Table of formation energy and density of states near the Fermi level for crystals that contain platinum

Using GPAW at the PW91 level, we calculated the formation energy and density of states near the Fermi level of 8 crystals that contain platinum. The results are tabulated below.

| crystal | structure | formation energy (eV/atom) | DOS within 0.2 eV of the Fermi level (states/eV per atom) |
|---|---|---|---|
| PtSi | P2_13 | -0.43 | 0.26 |
| NiPtRuSi6 | P3m1 | -0.33 | 0.27 |
| PtSi | wurtzite | -0.38 | 0.34 |
| CuAgPt | P3m1 | -0.04 | 0.38 |
| CuPt | WC type | -0.14 | 0.43 |
| FeNiPdPt | Pmmm | -0.14 | 0.85 |
| FeNiAuPt | Pmmm | -0.02 | 0.92 |
| Ni3Pt | Cu3Au type | -0.06 | 1.61 |

The highest density of states near the Fermi level in the table belongs to Ni3Pt, at 1.61 states/eV per atom, and the lowest to PtSi (P2_13), at 0.26 states/eV per atom. As a rule, though not in every case, the formation energy is higher where the density of states near the Fermi level is higher. For FeNiPdPt and CuAgPt the pattern is reversed: FeNiPdPt has the higher density of states near the Fermi level (0.85 states/eV per atom vs 0.38 states/eV per atom) but the lower formation energy (-0.14 eV/atom vs -0.04 eV/atom).